Using TM in VASP, we calculated the volume per atom and density of states near the Fermi level of 13 crystals that contain tungsten, which the table below summarizes.

```
crystal          volume per atom (Å³)  DOS within 0.2 eV of the Fermi level (states/eV per atom)
Pd2W (I4/mmm)                    15.0                                                      0.666
V3WSi2 (Fmm2)                    13.4                                                      0.994
PtW3 (Pm-3n)                     15.6                                                      0.892
TaW2N3 (R32)                     10.4                                                      0.468
Ta3WSi2 (Fmm2)                   15.5                                                      0.714
V2W (I4/mmm)                     14.1                                                      1.176
VWB2 (Amm2)                       9.7                                                      0.439
PtIrWMo (Pmmm)                   14.9                                                      0.585
Ta2WMoC4 (Pmm2)                  10.9                                                      0.542
WSi2 (Fddd)                      13.3                                                      0.289
W2C (P-31m)                      12.4                                                      0.554
Zr3WSi2 (Fmm2)                   17.5                                                      0.595
LuWO4 (Cmmm)                     12.7                                                      0.446
```

Values of the density of states near the Fermi level lie between 0.289 states/eV per atom, for WSi2, and 1.176 states/eV per atom, for V2W. Crystals with a larger volume per atom tend to have a higher density of states near the Fermi level as well. The trend does not hold for Zr3WSi2 and V2W. Although the volume per atom of Zr3WSi2 is larger (17.5 Å³ compared with 14.1 Å³), its density of states near the Fermi level is lower, at 0.595 states/eV per atom against 1.176 states/eV per atom. Separating the 3 crystals that contain vanadium from the rest gives a mean density of states near the Fermi level of 0.870 states/eV per atom for this group and 0.575 states/eV per atom for the remainder. Although their volume per atom is almost equal, at 13.4 Å³ for V3WSi2 and 13.3 Å³ for WSi2, the two differ clearly in density of states near the Fermi level: 0.994 states/eV per atom against 0.289 states/eV per atom.